We calculate the net spin moments per atom of 11 crystals that contain lead with LDA, using VASP, and collect the results in the table below. We relax the crystal structures with PBE before these calculations. The column for mean atomic mass comes from the formula alone. The calculations do not establish that each crystal can be made, and a few of them exist only on paper.

\begin{tabular}{lrr}
\hline
crystal & mean atomic mass (u) & net moment per atom (μB) \\
\hline
Sc2CuPbO6 (P-6m2) & 46 & 0.01 \\
NbRuPb2O6 (I4/m) & 70 & 0.10 \\
TiRuPb2O6 (P4/mmm) & 66 & 0.00 \\
TiMnPb2O6 (P4/mmm) & 61 & 0.30 \\
TiCrPb2O6 (P4/mmm) & 61 & 0.20 \\
TiVPb2O6 (P4/mmm) & 61 & 0.07 \\
RuSnPb2O6 (P4/mmm) & 73 & 0.10 \\
TiRuPb2O6 (Fm-3m) & 66 & 0.00 \\
SrRu2PbO6 (Imm2) & 59 & 0.26 \\
SrRu2PbO6 (Pmma) & 59 & 0.24 \\
Ti2NbPbO6 (P4/mmm) & 49 & 0.00 \\
\hline
\end{tabular}

Sorting by net spin moment per atom does not bring the mean atomic mass values into any clear order.